Lattice parameter a and density for crystals with the cubic Laves structure: calculated values

The following table holds calculated values of the lattice parameter a and density for 12 crystals with the cubic Laves structure. The calculations were done with EAM in LAMMPS. The mean atomic mass in the table was not calculated but follows from the formula of each crystal.

| crystal | a (Å) | density (g/cm³) | mean atomic mass (u) |
|---|---|---|---|
| Au2Pb | 7.970 | 15.77 | 200 |
| ZrW2 | 7.631 | 13.72 | 153 |
| MgAu2 | 7.660 | 12.36 | 139 |
| Cu2Au | 6.879 | 13.22 | 108 |
| Cu2Pt | 6.648 | 14.57 | 107 |
| TaCo2 | 6.787 | 12.70 | 100 |
| TaFe2 | 6.788 | 12.43 | 98 |
| ZrCo2 | 6.932 | 8.34 | 70 |
| ZrNi2 | 6.853 | 8.61 | 70 |
| FeNi2 | 6.492 | 8.41 | 58 |
| Fe2Ni | 6.425 | 8.53 | 57 |
| TiCo2 | 6.801 | 7.00 | 55 |

The lattice parameter a and the mean atomic mass broadly rise together: the crystals with a larger lattice parameter a mostly have a higher mean atomic mass. This does not hold for ZrCo2 and Cu2Pt. The lattice parameter a of ZrCo2 is larger (6.932 Å against 6.648 Å), but its mean atomic mass is lower, at 70 u against 107 u.

Another case of this kind is given by ZrNi2 and TaCo2. The lattice parameter a of ZrNi2 is larger, at 6.853 Å against 6.787 Å, but the mean atomic mass of ZrNi2 is lower, with 70 u compared with 100 u for TaCo2. The largest lattice parameter a in the table is found for Au2Pb (7.970 Å), and the smallest for Fe2Ni (6.425 Å). The 3 crystals that contain gold have a mean lattice parameter a of 7.503 Å, and the others one of 6.817 Å.